Listed below are 12 crystals of space group R3m together with their elastic constant C33, estimated Vickers hardness, transverse speed of sound and effective hole mass. These values were obtained from calculations with PBEsol performed in the unnamed plane-wave code.

| crystal | C33 (GPa) | estimated Vickers hardness (GPa) | transverse speed of sound (km/s) | hole mass (mₑ) |
|---|---|---|---|---|
| SiGe4SnN8 | 496 | 24.5 | 5.04 | 0.71 |
| Ga5AsP4 | 168 | 7.7 | 3.40 | 0.19 |
| Al3Ga2AsP4 | 163 | 7.1 | 3.74 | 0.30 |
| Al3GaInP5 | 161 | 6.6 | 3.65 | 0.33 |
| Si3Ge11 | 159 | 7.9 | 3.33 | 0.07 |
| Al7As6P | 144 | 6.1 | 3.38 | 0.26 |
| Al3In2AsP4 | 143 | 5.7 | 3.20 | 0.25 |
| Al4GaAs5 | 141 | 6.1 | 3.16 | 0.19 |
| GaIn4P5 | 134 | 5.2 | 2.72 | 0.13 |
| AlIn4P5 | 132 | 5.2 | 2.80 | 0.17 |
| AlInAs2 | 121 | 4.8 | 2.59 | 0.10 |
| Al7Sb6As | 107 | 4.5 | 2.67 | 0.19 |

The transverse speed of sound was highest for SiGe4SnN8, at 5.04 km/s, and lowest for AlInAs2, at 2.59 km/s. The elastic constant C33 and the transverse speed of sound tended to rise together: where the elastic constant C33 was higher, the transverse speed of sound was usually higher as well. A comparison of Ga5AsP4 and Al3Ga2AsP4 gave a contrary result: Ga5AsP4 had a higher elastic constant C33 (168 GPa, against 163 GPa for Al3Ga2AsP4), but its transverse speed of sound was lower (3.40 km/s, against 3.74 km/s).